Values of effective hole mass, mean nearest-neighbour distance, formation energy and effective electron mass for crystals of four elements

The table below lists the effective hole mass, mean nearest-neighbour distance, formation energy and effective electron mass of 17 crystals of four elements, calculated with r2SCAN in VASP 6.6.1.

| crystal | structure | hole mass (mₑ) | mean nearest-neighbour distance (Å) | formation energy (eV/atom) | electron mass (mₑ) |
|---|---|---|---|---|---|
| Zn2P3C2N | Cc | 0.840 | 1.64 | 0.28 | 0.86 |
| ScAl2B5As8 | Cm | 0.234 | 2.18 | -0.05 | 0.26 |
| ZnSiSbAs | C2 | 0.245 | 2.46 | -0.12 | 0.10 |
| Zn2CdHg3Te6 | Cm | 0.113 | 2.73 | -0.36 | 0.04 |
| Al2In4As3P3 | Cm | 0.192 | 2.48 | -0.45 | 0.09 |
| CdPb3Te2Se2 | P2_1/m | 0.241 | 3.02 | -0.56 | 0.17 |
| ZnCd3TeSe3 | Amm2 | 0.239 | 2.58 | -0.71 | 0.10 |
| Al5Ga3P4N4 | P1 | 0.463 | 2.03 | -0.72 | 0.43 |
| MgPbTeSe | P3m1 | 0.496 | 2.72 | -0.77 | 0.39 |
| CsLiAu2Cl6 | I-4m2 | 0.198 | 2.60 | -1.03 | 0.17 |
| Y3Al3Ga2N8 | Pm | 1.490 | 1.96 | -1.30 | 0.27 |
| Y2ScInN4 | P4mm | 0.402 | 2.29 | -1.51 | 0.29 |
| Y2ScInN4 | Cm | 0.625 | 2.32 | -1.52 | 0.39 |
| LiRePb2O6 | Fm-3m | 0.488 | 2.09 | -1.63 | 0.74 |
| Sc2In2P3F3 | C2 | 1.329 | 2.26 | -1.89 | 0.28 |
| CaMgNF | I-4m2 | 0.908 | 2.25 | -2.04 | 0.29 |
| LaHfNO2 | I2_12_12_1 | 1.205 | 2.17 | -3.21 | 0.67 |

The largest effective hole mass belongs to Y3Al3Ga2N8 (1.490 mₑ), the smallest to Zn2CdHg3Te6 (0.113 mₑ). In most cases, a crystal with a larger effective electron mass than another also has the larger effective hole mass of the two.

Compared with Y3Al3Ga2N8, LiRePb2O6 has a larger effective electron mass (0.74 mₑ versus 0.27 mₑ) but a smaller effective hole mass (0.488 mₑ versus 1.490 mₑ), contrary to the general pattern. A further exception is Al5Ga3P4N4, whose effective electron mass of 0.43 mₑ is larger than the 0.28 mₑ of Sc2In2P3F3, yet whose effective hole mass of 0.463 mₑ is smaller than that of Sc2In2P3F3 (1.329 mₑ). The 7 crystals that contain nitrogen have a mean effective hole mass of 0.848 mₑ, compared with 0.378 mₑ for the rest.